How crystals that contain carbon compare in Fermi velocity, volume per atom and density

Using LDA as implemented in CP2K, we computed the Fermi velocity, volume per atom and density of 13 crystals that contain carbon, and the table shows them side by side. The mean atomic mass is not a calculated result. It follows directly from the chemical formula.

```
crystal              mean Fermi velocity (×10⁵ m/s)  volume per atom (Å³)  density (g/cm³)  mean atomic mass (u)
V2CO (R-3m)                                   4.434                 8.765             6.15                    32
Ti2CN (R-3m)                                  6.255                 9.356             5.40                    30
Ti2CO (R-3m)                                  5.131                 9.499             5.41                    31
SiC (Pmma)                                    7.465                10.402             3.20                    20
SnC (rock salt)                               6.484                12.955             8.38                    65
GeSnC2 (R3m)                                  4.666                13.438             6.65                    54
SnC (WC type)                                 8.697                13.874             7.82                    65
Si2GeC (P3m1)                                 5.450                14.481             4.04                    35
Si2GeC (P-4m2)                                4.952                14.527             4.02                    35
Zr2PC (R-3m)                                  6.328                14.924             6.27                    56
Zr2PC (P-3m1)                                 3.243                14.957             6.26                    56
SiSnPbC (R3m)                                 9.132                18.765             8.10                    92
Sn2C (antifluorite)                           7.974                19.921             6.93                    83
```

Sorting the table by density reveals a broad trend: crystals with a higher density mostly have a higher mean atomic mass too. The rule does not hold for every pair. Ti2CO has a higher density than Si2GeC (P-4m2) (5.41 g/cm³ against 4.02 g/cm³), yet a lower mean atomic mass (31 u against 35 u). Si2GeC (P-4m2) has heavier atoms than Ti2CO, yet it is the less dense crystal. The explanation lies in the volume per atom, 14.527 Å³ for Si2GeC (P-4m2) and 9.499 Å³ for Ti2CO. Dividing the mean atomic mass by this larger volume gives Si2GeC (P-4m2) the lower density. The highest density in the table belongs to SnC (rock salt), at 8.38 g/cm³, and the lowest density to SiC, at 3.20 g/cm³. A mean density of 7.58 g/cm³ for the 5 crystals that contain tin stands against 5.09 g/cm³ for all the others.